This table holds calculated density, band gap and mean nearest-neighbour distance for 6 crystals of space group Ama2. The calculations used LDA and were run in CP2K. Mean atomic mass comes from the chemical formula, not from the calculations.

```
crystal,density (g/cm³),mean atomic mass (u),band gap (eV),mean nearest-neighbour distance (Å)
SiSn,4.72,73.40,0.0,2.462
SiC,3.09,20.05,0.0,1.708
SiGe,4.06,50.36,0.4,2.354
YAlIn2N4,5.83,50.19,0.8,1.995
Mg2SiSnN4,4.36,31.43,1.1,1.853
Ga2SnO4,5.31,46.02,2.9,1.875
```

SiSn has the largest mean nearest-neighbour distance in the table, at 2.462 Å. SiC has the smallest, at 1.708 Å. The order by mean nearest-neighbour distance and the order by mean atomic mass are identical, with no exception.